Calculations with HSE06@PBE, carried out in GPAW, yielded the band gap and ionisation energy of the 18 films with (11-20) faces that contain selenium shown in the table. Relaxation of the crystal structures had been carried out with PBE before these calculations.

\begin{tabular}{lrrrr}
\hline
crystal & crystal structure & film & band gap (eV) & ionisation energy (eV) \\
\hline
MgCdSeS(11-20) & R3m & 4.2 Å & 3.5 & 6.9 \\
Mg3Se2S(11-20) & P3m1 & 6.2 Å & 3.6 & 6.6 \\
Cd3SeS2(11-20) & P3m1 & 4.3 Å & 2.9 & 6.6 \\
MgHg2SeS2(11-20) & P3m1 & 8.5 Å & 2.0 & 6.5 \\
ZnCdSeS(11-20) & R3m & 6.1 Å & 2.7 & 6.5 \\
Zn2CdSe3(11-20) & P3m1 & 6.2 Å & 2.6 & 6.4 \\
Cd2HgSeS2(11-20) & P3m1 & 6.4 Å & 2.1 & 6.3 \\
ZnCdSe2(11-20) & R3m & 6.3 Å & 2.5 & 6.3 \\
CdHgSeS(11-20) & – & 8 Å, Se at the surface & 1.8 & 6.1 \\
Cd2TeSe(11-20) & P3m1 & 6.8 Å & 2.3 & 6.1 \\
Zn2TeSe(11-20) & R3m & 6.3 Å & 2.5 & 6.0 \\
Cd3Hg3Te2Se4(11-20) & – & 7 Å, Se at the surface & 1.3 & 5.9 \\
Ge2SnTeSe2(11-20) & P3m1 & 4.2 Å & 1.5 & 5.3 \\
Ge2SnTe2Se(11-20) & P3m1 & 6.3 Å & 1.0 & 5.1 \\
SnPbTeSe(11-20) & R3m & 8.9 Å & 1.3 & 4.9 \\
SnPbSeS(11-20) & R3m & 12.8 Å & 1.3 & 4.8 \\
SnPb2SeS2(11-20) & P3m1 & 6.4 Å & 0.9 & 4.6 \\
SrSnSe2(11-20) & R-3m & 8.8 Å & 2.1 & 4.5 \\
\hline
\end{tabular}

The largest band gap in the table is found for Mg3Se2S(11-20) (3.6 eV), the smallest for SnPb2SeS2(11-20) (0.9 eV). In most cases, the band gap is larger where the ionisation energy is higher. One departure is seen for Cd3Hg3Te2Se4(11-20), whose ionisation energy of 5.9 eV is higher than the 4.5 eV of SrSnSe2(11-20), while its band gap of 1.3 eV is smaller than the 2.1 eV of SrSnSe2(11-20). Crystals that contain tin, 6 in number, average 1.4 eV in band gap, while the remaining crystals average 2.5 eV.